Results for crystals that contain germanium: degree of spin polarisation near the Fermi level, net spin moment per atom and density of states near the Fermi level

This page collects calculated degree of spin polarisation near the Fermi level, net spin moment per atom and density of states near the Fermi level for 9 crystals that contain germanium. The calculations used LDA as implemented in GPAW 26.7.0. The crystal structures were relaxed beforehand with rev-vdW-DF2.

```json
[
  {"crystal": "MnGeSeS", "structure": "Pm", "degree of spin polarisation (%)": 5.52, "net moment per atom (μB)": 1.178, "DOS within 0.2 eV of the Fermi level (states/eV per atom)": 0.315},
  {"crystal": "MnIn2GeTe5", "structure": "P3m1", "degree of spin polarisation (%)": 6.84, "net moment per atom (μB)": 0.463, "DOS within 0.2 eV of the Fermi level (states/eV per atom)": 0.462},
  {"crystal": "Mn2Ge2TeSe3", "structure": "Pm", "degree of spin polarisation (%)": 10.59, "net moment per atom (μB)": 1.180, "DOS within 0.2 eV of the Fermi level (states/eV per atom)": 0.346},
  {"crystal": "MnGa2GeTe5", "structure": "P3m1", "degree of spin polarisation (%)": 13.07, "net moment per atom (μB)": 0.382, "DOS within 0.2 eV of the Fermi level (states/eV per atom)": 0.503},
  {"crystal": "VGe2Bi", "structure": "R3m", "degree of spin polarisation (%)": 16.75, "net moment per atom (μB)": 0.309, "DOS within 0.2 eV of the Fermi level (states/eV per atom)": 0.802},
  {"crystal": "Ni2Ge2O5", "structure": "P-3m1", "degree of spin polarisation (%)": 26.17, "net moment per atom (μB)": 0.241, "DOS within 0.2 eV of the Fermi level (states/eV per atom)": 0.734},
  {"crystal": "Mo2GePbTe6", "structure": "R3", "degree of spin polarisation (%)": 56.42, "net moment per atom (μB)": 0.391, "DOS within 0.2 eV of the Fermi level (states/eV per atom)": 0.584},
  {"crystal": "V2Ge2O5", "structure": "P-3m1", "degree of spin polarisation (%)": 58.37, "net moment per atom (μB)": 0.261, "DOS within 0.2 eV of the Fermi level (states/eV per atom)": 0.447},
  {"crystal": "Mn2Ge2O5", "structure": "P-3m1", "degree of spin polarisation (%)": 68.20, "net moment per atom (μB)": 0.631, "DOS within 0.2 eV of the Fermi level (states/eV per atom)": 0.461}
]
```

Crystals with a larger net spin moment per atom mostly have a lower density of states near the Fermi level. Mo2GePbTe6 and V2Ge2O5 break the pattern. Mo2GePbTe6 has the larger net spin moment per atom, 0.391 μB to 0.261 μB, but its density of states near the Fermi level is higher, 0.584 states/eV per atom to 0.447 states/eV per atom. The 5 crystals that contain manganese have a mean density of states near the Fermi level of 0.417 states/eV per atom, the others one of 0.642 states/eV per atom. Across the table the density of states near the Fermi level ranges from 0.315 states/eV per atom for MnGeSeS to 0.802 states/eV per atom for VGe2Bi.